Calculations with r2SCAN, run in GPAW 26.7.0, supply the densities of states near the Fermi level of the 7 crystals of three elements in the table. We derive the mean atomic mass from the formula rather than from the calculations.

```
crystal                mean atomic mass (u)  DOS within 0.2 eV of the Fermi level (states/eV per atom)
TiTaMo4 (P2/m)                        102.1                                                        0.8
AlCuIr (Imma)                          94.2                                                        0.4
Al6CuIr (P-6m2)                        52.2                                                        0.3
GaAuS2 (P-3m1)                         82.7                                                        0.2
LiMgBi (half-Heusler)                  80.1                                                        0.2
Ge4SnC (P3m1)                          70.2                                                        0.1
Zn2SnO3 (I4/mmm)                       49.6                                                        0.1
```

Crystals with a higher density of states near the Fermi level tend to have a higher mean atomic mass as well. Compare Al6CuIr with GaAuS2: the density of states near the Fermi level of Al6CuIr, 0.3 states/eV per atom, exceeds that of GaAuS2, 0.2 states/eV per atom, yet the mean atomic mass of Al6CuIr, 52.2 u, is lower than the 82.7 u of GaAuS2.